For 13 films that contain germanium, we calculated the surface energy and work function with PBEsol, using VASP. The results are collected in the table.

```
crystal         crystal structure    film  surface energy (J/m²)  work function (eV)
NiRuSiGe(010)              Pmn2_1  11.0 Å                    2.5                 4.6
RhGe(001)                   P2_13   4.8 Å                    1.3                 4.6
YAlGe(010)                   Cmcm  10.3 Å                    1.4                 2.5
Ru2SiGe(001)                 P2_1   4.8 Å                    2.3                 4.8
TaGe2(0001)                P6_222   4.5 Å                    1.8                 4.4
CoPdGe2(001)                 P2_1   4.9 Å                    0.9                 4.7
MoSiGe(110)                  I4mm   9.2 Å                    2.2                 4.3
MnFeGe4(100)                 I422  11.7 Å                    1.7                 4.6
HfNiGe2(100)               Pmn2_1   7.8 Å                    1.5                 4.2
PtGe(001)                    Pnma   9.1 Å                    1.4                 4.8
Pt4SiGe(100)                 C2/m   6.6 Å                    1.3                 5.1
Si3Ge3SnC(010)                 Cm  11.4 Å                    1.1                 4.3
LaAuGe(11-20)              P6_3mc   6.7 Å                    1.3                 3.8
```

Of all crystals in the table, Pt4SiGe(100) has the largest work function (5.1 eV), and YAlGe(010) has the smallest work function (2.5 eV). In this table, the work function and the surface energy show no clear relation.